The table below holds substitution energy, distance to the site's neighbours and change in volume per atom for 8 point defects in crystals that contain oxygen. All values were calculated with PBEsol using the unnamed code.

```
crystal    crystal structure                      defect  substitution energy (eV)  mean distance to neighbours (Å)  change in volume (%)
Ba2In2O5                Ima2  Zn-doped, cell of 36 atoms                       2.0                            2.164                −1.751
ZnNi3O4                 R-3m  Li-doped, cell of 32 atoms                      −2.7                            2.151                −0.594
KClO3                 P2_1/m   F-doped, cell of 40 atoms                       3.7                            2.059                 0.383
Ti2O3                   R-3c  Cd-doped, cell of 40 atoms                       4.2                            2.237                 1.588
BaZrO3                I4/mcm   Y-doped, cell of 40 atoms                       3.0                            2.204                 1.623
MgZn6CdO8                 Cm   P-doped, cell of 32 atoms                       4.5                            2.350                 3.111
Mg2VO4                spinel  Cl-doped, cell of 28 atoms                       3.2                            2.268                 4.354
GeO2                    Pbcn  Nb-doped, cell of 24 atoms                      −1.8                            1.999                 4.741
```

Range of substitution energy: from −2.7 eV for Li-doped ZnNi3O4 to 4.5 eV for P-doped MgZn6CdO8. Crystals with a higher substitution energy mostly have a larger distance to the site's neighbours as well. Exception: F-doped KClO3 has the higher substitution energy (3.7 eV vs 2.0 eV for Zn-doped Ba2In2O5), but its distance to the site's neighbours is smaller (2.059 Å vs 2.164 Å).

The defects considered carry no charge, and their energies assume atoms exchanged with the pure elements.